# Summary: density of states near the Fermi level, substitution energy and change in volume per atom of point defects in crystals that contain strontium

The table lists the density of states near the Fermi level, substitution energy and change in volume per atom of 6 point defects in crystals that contain strontium, which I calculated with PBEsol in Quantum ESPRESSO.

```
crystal   crystal structure                                                              defect  DOS within 0.4 eV of the Fermi level (states/eV per atom)  substitution energy (eV)  change in volume (%)
SrTl                 P4/mmm  K-doped, +2.4% biaxial strain in the (001) plane, cell of 32 atoms                                                      0.585                      1.02                   0.3
SrCd              CsCl type                                          Ba-doped, cell of 32 atoms                                                      0.714                      0.04                   1.0
SrCu2As2             I4/mmm                                          Li-doped, cell of 25 atoms                                                      0.346                     -0.90                   0.3
SrPd2As2             I4/mmm                                          La-doped, cell of 25 atoms                                                      0.406                     -0.67                  -0.4
SrPd5                P6/mmm                                          Ba-doped, cell of 36 atoms                                                      0.846                      0.20                   0.6
SrAlSi                P-6m2                                          Ga-doped, cell of 24 atoms                                                      0.389                     -0.23                  -0.4
```

Most crystals with a higher density of states near the Fermi level also have a larger change in volume per atom. This does not hold for La-doped SrPd2As2 and Li-doped SrCu2As2. With 0.406 states/eV per atom against 0.346 states/eV per atom, La-doped SrPd2As2 has the higher density of states near the Fermi level, yet its change in volume per atom is smaller: -0.4 % against 0.3 %. Defect energies here are for neutral defects, with atoms exchanged with the pure elements.